**Crystals of three elements and their effective electron mass, static permittivity and Poisson's ratio**

Listed here are 9 crystals of three elements with their effective electron mass, static permittivity and Poisson's ratio. The values come from calculations with AM05, run in VASP.

```json
[
  {"crystal": "TiSiO4", "structure": "F-43m", "electron mass (mₑ)": 3.71, "static relative permittivity": 4.9, "Poisson's ratio": 0.3958},
  {"crystal": "TiPdGe", "structure": "half-Heusler", "electron mass (mₑ)": 1.13, "static relative permittivity": 26.3, "Poisson's ratio": 0.3353},
  {"crystal": "LiAgF2", "structure": "P3m1", "electron mass (mₑ)": 0.79, "static relative permittivity": 9.7, "Poisson's ratio": 0.3829},
  {"crystal": "HfPdGe", "structure": "half-Heusler", "electron mass (mₑ)": 0.64, "static relative permittivity": 21.8, "Poisson's ratio": 0.3219},
  {"crystal": "Sr2SiO4", "structure": "I4/mmm", "electron mass (mₑ)": 0.53, "static relative permittivity": 16.8, "Poisson's ratio": 0.2424},
  {"crystal": "HfGeO4", "structure": "I-4m2", "electron mass (mₑ)": 0.53, "static relative permittivity": 11.6, "Poisson's ratio": 0.3539},
  {"crystal": "Be4SO3", "structure": "P-43m", "electron mass (mₑ)": 0.45, "static relative permittivity": 9.2, "Poisson's ratio": 0.2199},
  {"crystal": "B3PN2", "structure": "I-4m2", "electron mass (mₑ)": 0.41, "static relative permittivity": 9.8, "Poisson's ratio": 0.1466},
  {"crystal": "Be4Se3O", "structure": "P-43m", "electron mass (mₑ)": 0.38, "static relative permittivity": 9.7, "Poisson's ratio": 0.2201}
]
```

In most cases, a crystal whose effective electron mass is larger also has a higher Poisson's ratio. Against the trend, HfPdGe combines a larger effective electron mass than HfGeO4 (0.64 mₑ versus 0.53 mₑ) with a lower Poisson's ratio (0.3219 versus 0.3539). Of the crystals listed, TiSiO4 has the highest Poisson's ratio, 0.3958, and B3PN2 the lowest, 0.1466.